For 11 crystals that contain oxygen, the band gaps were calculated with LDA using Quantum ESPRESSO, and the results are given in the table. The calculations were carried out on structures that had already been relaxed with PBEsol. No calculation is required for the mean atomic mass, which is determined by the formula.

| crystal | mean atomic mass (u) | band gap (eV) |
|---|---|---|
| Y2Au2S3O (Pm) | 85.49 | 1.5 |
| HfO2 (Pbca) | 70.16 | 4.0 |
| GePbN2O (Cm) | 64.77 | 0.4 |
| CdO (P4_2/mnm) | 64.20 | 0.0 |
| HfV2PbO6 (Fm-3m) | 58.36 | 0.0 |
| Sr2TiPbO6 (Fm-3m) | 52.63 | 1.9 |
| BaSrMo2O6 (Fm-3m) | 51.28 | 0.0 |
| SnO2 (I4_1/amd) | 50.24 | 1.4 |
| TiNb2VO8 (Cm) | 34.38 | 0.0 |
| ZrTiO4 (P-4m2) | 33.85 | 2.3 |
| SiO2 (P2_12_12_1) | 20.03 | 5.4 |

The band gap of TiNb2VO8 is 0.0 eV, that of ZrTiO4 is 2.3 eV, although their mean atomic masses are close, at 34.38 u and 33.85 u. Within this set, the band gap cannot be inferred from the mean atomic mass, as no clear trend connects the two.